I used MACE 0.3.16 with MACE-MPA-0 to calculate the formation energy, mean nearest-neighbour distance, shear modulus and bulk modulus of 14 crystals of space group Pmm2 that contain nickel. The table collects the results.

| crystal | formation energy (eV/atom) | mean nearest-neighbour distance (Å) | shear modulus (GPa) | bulk modulus (GPa) |
|---|---|---|---|---|
| Al4Ni2CuIr | -0.6159 | 2.499 | 64 | 181.2 |
| NiIrW2 | -0.1109 | 2.683 | 118 | 309.4 |
| Al4Ni2RhIr | -0.8303 | 2.515 | 79 | 194.8 |
| Co6NiRu | 0.0656 | 2.470 | 98 | 211.4 |
| Zn3Ni3Pb2 | 0.0754 | 2.574 | 10 | 57.5 |
| Fe3CoNi5Pd3 | -0.0404 | 2.559 | 88 | 184.9 |
| Fe2Ni6Pd3Pt | -0.0453 | 2.568 | 79 | 190.6 |
| MnFeNiPt | -0.1553 | 2.565 | 78 | 173.5 |
| CoNi2Cu | 0.0652 | 2.475 | 85 | 183.2 |
| FeNi6Pt | -0.0546 | 2.511 | 81 | 206.2 |
| Ni3Ir | 0.0347 | 2.547 | 100 | 241.5 |
| TaAl3Co6Ni2 | -0.2563 | 2.472 | 65 | 179.4 |
| Al6Co2NiCuRh2 | -0.7042 | 2.498 | 79 | 180.0 |
| HfFeCoNi | -0.1742 | 2.586 | 45 | 149.9 |

The bulk modulus tends to grow with the shear modulus, with some exceptions. The tendency does not hold for CoNi2Cu and Al4Ni2RhIr. The shear modulus of CoNi2Cu is higher (85 GPa against 79 GPa), but its bulk modulus (183.2 GPa) is lower than that of Al4Ni2RhIr (194.8 GPa). Fe3CoNi5Pd3 and FeNi6Pt also go against the tendency: Fe3CoNi5Pd3 has the higher shear modulus (88 GPa against 81 GPa), yet its bulk modulus is lower than that of FeNi6Pt (184.9 GPa against 206.2 GPa).